## The density, formation energy and volume per atom of crystals of space group Immm that contain oxygen

The table covers 7 crystals of space group Immm that contain oxygen. Its columns give the density, formation energy and volume per atom, as calculated with SevenNet-0 in SevenNet 0.13.0.

```
crystal    density (g/cm³)  formation energy (eV/atom)  volume per atom (Å³)
HfSi2SnO8             6.51                     −2.4913                10.236
ZrHfSi2O8             6.03                     −2.8923                10.408
Ag2PdO2               8.17                     −0.2234                14.404
Hf2GeO6               9.31                     −2.6645                10.413
Sc2TaNbO8             5.54                     −3.1020                12.287
ZrTi2O6               5.19                     −2.9942                10.051
Y2TaAs3O              6.56                     −1.3331                21.691
```

Of the crystals in the table, Ag2PdO2 has the highest formation energy, at −0.2234 eV/atom. Sc2TaNbO8 has the lowest, at −3.1020 eV/atom. Most crystals with a higher formation energy also show a higher density. Y2TaAs3O goes against this tendency when set beside Hf2GeO6. Its formation energy is higher (−1.3331 eV/atom against −2.6645 eV/atom). Its density is lower (6.56 g/cm³ against 9.31 g/cm³).

Calculations of this kind do not show whether all of these crystals can be made. Some of them exist only on paper.